**Density, minimum direct gap and volume per atom across crystals that contain zinc**

For this table we took 11 crystals that contain zinc and ran PBE calculations in CP2K 2026.2 to get their density, minimum direct gap and volume per atom.

<table>
<tr><th>crystal</th><th>structure</th><th>density (g/cm³)</th><th>minimum direct gap (eV)</th><th>volume per atom (Å³)</th></tr>
<tr><td>Zn3CdTeSe3</td><td>Pmm2</td><td>5.210</td><td>0.679</td><td>26.82</td></tr>
<tr><td>ZnCdF4</td><td>I4_1/amd</td><td>5.634</td><td>2.861</td><td>12.47</td></tr>
<tr><td>Zn4TeSeS2</td><td>P3m1</td><td>4.714</td><td>0.180</td><td>23.43</td></tr>
<tr><td>ZnSnP2</td><td>I-42d</td><td>4.343</td><td>0.666</td><td>23.52</td></tr>
<tr><td>Nb2ZnCdO7</td><td>C2</td><td>4.792</td><td>3.238</td><td>14.98</td></tr>
<tr><td>Mg2ZnO3</td><td>P-3m1</td><td>4.468</td><td>2.682</td><td>10.03</td></tr>
<tr><td>CaZnO2</td><td>P3m1</td><td>3.739</td><td>1.494</td><td>15.26</td></tr>
<tr><td>MgZnFeH6</td><td>F-43m</td><td>3.902</td><td>2.020</td><td>7.17</td></tr>
<tr><td>Zn7Te5Se2</td><td>R3m</td><td>5.294</td><td>0.477</td><td>28.09</td></tr>
<tr><td>ZnCd3PbTe4Se</td><td>C222</td><td>5.512</td><td>0.689</td><td>36.13</td></tr>
<tr><td>ZnAlInO4</td><td>R3m</td><td>5.494</td><td>1.685</td><td>11.71</td></tr>
</table>

Of all the crystals, ZnCd3PbTe4Se had the largest volume per atom, 36.13 Å³, and MgZnFeH6 had the smallest volume per atom, 7.17 Å³. There was a rough trend the other way round: a larger minimum direct gap tended to come with a smaller volume per atom. Take ZnCd3PbTe4Se and Zn4TeSeS2. ZnCd3PbTe4Se had a larger minimum direct gap (0.689 eV vs. 0.180 eV) but a larger volume per atom (36.13 Å³ vs. 23.43 Å³), which went against the trend. We grouped together the 4 crystals that contain selenium. Their volume per atom averaged 28.62 Å³, while the other crystals averaged 13.59 Å³. Volumes from PBE are usually a bit larger than measured ones, and the densities correspondingly a bit too low.